**Computed effective electron mass and band gap for a set of crystals that contain oxygen**

For 7 crystals that contain oxygen, the table reports effective electron mass and band gap as obtained from calculations with PBEsol. These calculations were carried out in VASP 6.6.1. The atomic positions and cell shapes had been optimised with PBE in advance. A known tendency of PBEsol is to give band gaps below the measured ones. Not every crystal considered here is known to be producible. Calculations of this type cannot decide that question, and some of the crystals exist only in theory.

```
crystal	electron mass (mₑ)	band gap (eV)
Sn3PO4F3 (R3)	0.9	3.8
Sr2ZrHfO6 (C2/m)	0.6	3.7
KLaTi2O6 (Amm2)	1.0	2.1
Ti2Sn3O10 (P4_2/mnm)	0.9	1.6
Ti2Sn3O10 (P-42_1m)	0.4	1.4
NaBiO2 (P2_1/m)	0.4	1.4
Sr2HfPbO6 (P4/mmm)	0.2	0.6
```

The data show a tendency for the effective electron mass and the band gap to move together. A crystal with a larger effective electron mass mostly has a larger band gap. The trend does not hold for KLaTi2O6 relative to Sn3PO4F3. The effective electron mass is larger for KLaTi2O6 (1.0 mₑ) than for Sn3PO4F3 (0.9 mₑ). The band gap of KLaTi2O6 (2.1 eV) is nonetheless smaller than that of Sn3PO4F3 (3.8 eV).